**Calculated density and mean nearest-neighbour distance of crystals of two elements**

For 10 crystals of two elements, the density and mean nearest-neighbour distance were calculated with LDA in CP2K. The values are given below.

| crystal | density (g/cm³) | mean nearest-neighbour distance (Å) |
|---|---|---|
| MgAl (Pmma) | 2.27 | 2.92 |
| BN (Fmm2) | 2.33 | 1.44 |
| TiSi2 (Cmcm) | 4.22 | 2.46 |
| Ge2Sn (Imm2) | 5.76 | 2.49 |
| As2Se3 (C2/m) | 5.79 | 2.53 |
| Sn3N4 (P6_3/m) | 6.16 | 2.00 |
| FeSe2 (P6_3/mmc) | 6.61 | 2.39 |
| CdO (zinc blende) | 6.73 | 2.18 |
| CsBi2 (cubic Laves) | 8.32 | 3.58 |
| TlF (rock salt) | 9.25 | 2.72 |

CsBi2 has the largest mean nearest-neighbour distance (3.58 Å) and BN the smallest mean nearest-neighbour distance (1.44 Å). In this set, the mean nearest-neighbour distance and the density appear unrelated.